### Results for crystals that contain boron: minimum direct gap and volume per atom

This table contains minimum direct gap and volume per atom of 9 crystals that contain boron, computed at the r2SCAN level with GPAW. Unlike the other columns, the mean atomic mass follows from the formula alone.

| crystal | minimum direct gap (eV) | mean atomic mass (u) | volume per atom (Å³) |
|---|---|---|---|
| BPO4 (I-4) | 8.5 | 18 | 10.51 |
| AlBAsN (R3m) | 1.1 | 32 | 12.41 |
| B2SbAs (Pm) | 1.0 | 55 | 15.82 |
| AlB3As4 (P-43m) | 1.1 | 45 | 16.00 |
| Al2B3As5 (C2) | 1.9 | 46 | 17.08 |
| ScAl2B5As8 (Cm) | 0.4 | 47 | 17.23 |
| InBAsP (R3m) | 0.3 | 58 | 19.49 |
| Al2GaBAs4 (Pmm2) | 1.1 | 54 | 20.50 |
| BBr3 (P6_3/m) | 0.9 | 63 | 29.31 |

BBr3 shows the largest volume per atom of the table and BPO4 the smallest. In general, the mean atomic mass is higher where the volume per atom is larger. One exception is given by Al2B3As5 and B2SbAs, with values of volume per atom of 17.08 Å³ and 15.82 Å³ and values of mean atomic mass of 46 u and 55 u. Here the crystal with the larger volume per atom, Al2B3As5, has the lower mean atomic mass.